The 15 crystals that contain magnesium in the table below are compared by their mean nearest-neighbour distance and minimum direct gap, which were computed with VASP 6.6.1 at the rev-vdW-DF2 level. The mean atomic mass in the table is not a result of the calculations, since it follows directly from the chemical formula. These calculations cannot tell whether every one of these crystals can be produced, and some of them are known only as hypothetical structures.

```
crystal    structure  mean atomic mass (u)  mean nearest-neighbour distance (Å)  minimum direct gap (eV)
MgPbI4          R-3m                   123                                 2.98                     1.84
MgPbSeS         Amm2                    86                                 2.69                     0.92
Mg5CdS6         Cmm2                    36                                 2.59                     0.53
MgHgS2           R3m                    72                                 2.51                     0.60
MgSnS2         P-6m2                    52                                 2.51                     0.47
MgSnP2S6          C2                    40                                 2.19                     2.07
MgSn2O3       P4/nmm                    52                                 2.17                     1.67
MgCdO2        P4/nmm                    42                                 2.13                     1.43
Mg2CdPbO4       P4mm                    54                                 2.10                     1.02
MgSnF4        Pmn2_1                    37                                 2.10                     3.89
Mg2CdSnO4       P4mm                    43                                 2.08                     1.04
MgSnO3           R-3                    38                                 2.05                     2.85
MgGeO2          C2/m                    32                                 2.04                     2.65
MgHgO2          R-3m                    64                                 2.04                     2.28
Li2Mg3F8        R-3m                    18                                 1.99                     7.13
```

The two ends of the range of minimum direct gap are Li2Mg3F8, with the largest minimum direct gap of 7.13 eV, and MgSnS2, with the smallest minimum direct gap of 0.47 eV. There is a tendency in the table for a larger mean nearest-neighbour distance to go together with a smaller minimum direct gap, even if not every crystal fits it. When MgPbI4 and Mg2CdPbO4 are compared, the tendency is reversed: MgPbI4 has the larger mean nearest-neighbour distance, 2.98 Å against 2.10 Å, yet its minimum direct gap is larger, 1.84 eV against 1.02 eV. A mean minimum direct gap of 0.92 eV is found for the 5 crystals that contain sulfur, against 2.58 eV for all the others.